These are calculated values, not measured ones: mean nearest-neighbour distance and surface energy for 13 films that contain aluminium, computed with SevenNet-0 using SevenNet 0.13.0.

<table>
<tr><th>crystal</th><th>crystal structure</th><th>film</th><th>mean nearest-neighbour distance (Å)</th><th>surface energy (J/m²)</th></tr>
<tr><td>AlGaAsN(11-20)</td><td>P3m1</td><td>3.6 Å</td><td>1.9677</td><td>0.135</td></tr>
<tr><td>AlIn2SbP2(100)</td><td>I4mm</td><td>3.7 Å</td><td>2.4582</td><td>0.274</td></tr>
<tr><td>Li4TaAlO6(010)</td><td>Amm2</td><td>15.5 Å</td><td>1.8779</td><td>0.473</td></tr>
<tr><td>AlGa2As3(010)</td><td>Imm2</td><td>12.1 Å</td><td>2.4669</td><td>0.544</td></tr>
<tr><td>Al2AsP(11-20)</td><td>R3m</td><td>3.9 Å</td><td>2.3503</td><td>0.559</td></tr>
<tr><td>Li5Al4(10-10)</td><td>P-3m1</td><td>11.5 Å</td><td>2.7042</td><td>0.778</td></tr>
<tr><td>MnAlInCu(110)</td><td>P4mm</td><td>8.4 Å</td><td>2.5846</td><td>0.906</td></tr>
<tr><td>Al6NiCuPt2(11-20)</td><td>P3m1</td><td>6.2 Å</td><td>2.4817</td><td>1.065</td></tr>
<tr><td>Al4CuRu(100)</td><td>P4/nmm</td><td>6.2 Å</td><td>2.4682</td><td>1.119</td></tr>
<tr><td>TiAlCoCu(110)</td><td>P4mm</td><td>6.0 Å</td><td>2.4755</td><td>1.466</td></tr>
<tr><td>Al2O3(0001)</td><td>R-3c</td><td>8.7 Å</td><td>1.8039</td><td>1.526</td></tr>
<tr><td>YScAlN3(11-20)</td><td>P3m1</td><td>8.0 Å</td><td>2.0808</td><td>1.729</td></tr>
<tr><td>ScAlN2(010)</td><td>C2/m</td><td>4.5 Å</td><td>1.9959</td><td>2.676</td></tr>
</table>

Of all entries, ScAlN2(010) has the highest surface energy (2.676 J/m²), while the surface energy of AlGaAsN(11-20) is lowest (0.135 J/m²). In this table the mean nearest-neighbour distance and the surface energy show no clear relation. A close match in mean nearest-neighbour distance does not mean a close surface energy. AlGaAsN(11-20) and ScAlN2(010) have 1.9677 Å and 1.9959 Å, but 0.135 J/m² and 2.676 J/m². Of these crystals, 3 contain arsenic. Their mean surface energy is 0.413 J/m², while the others have a mean of 1.201 J/m².